## Values of distance to the site's neighbours, substitution energy and density of states near the Fermi level in point defects in crystals that contain carbon

For 6 point defects in crystals that contain carbon, the distance to the site's neighbours, substitution energy and density of states near the Fermi level given below were calculated with LDA using GPAW.

```
crystal,crystal structure,defect,mean distance to neighbours (Å),substitution energy (eV),DOS within 0.4 eV of the Fermi level (states/eV per atom)
Al3InC3,P-6m2,"Pb-doped, cell of 28 atoms",2.138,0.57,0.273
Si6Ge5C,Cm,"Ga-doped, cell of 36 atoms",2.370,0.13,0.116
NbSiC2,P6_3mc,"Sc-doped, cell of 32 atoms",2.127,-0.67,0.346
HfTaC2,R-3m,"Ti-doped, cell of 28 atoms",2.225,0.34,0.271
TaVC2,R-3m,"Nb-doped, cell of 28 atoms",2.178,0.09,0.413
Y2C2IBr,–,"Cl-doped, sheet, cell of 24 atoms",2.746,-0.33,0.262
```

Nb-doped TaVC2 shows the highest density of states near the Fermi level in the table (0.413 states/eV per atom), while Ga-doped Si6Ge5C shows the lowest density of states near the Fermi level (0.116 states/eV per atom). Crystals with a higher density of states near the Fermi level generally have a smaller distance to the site's neighbours. Take Nb-doped TaVC2 and Pb-doped Al3InC3. The density of states near the Fermi level of Nb-doped TaVC2 is higher, 0.413 states/eV per atom against 0.273 states/eV per atom, but its distance to the site's neighbours, 2.178 Å, is larger than that of Pb-doped Al3InC3, 2.138 Å.

The defects considered carry no charge, and the reference for their energies is exchange of atoms with the pure elements.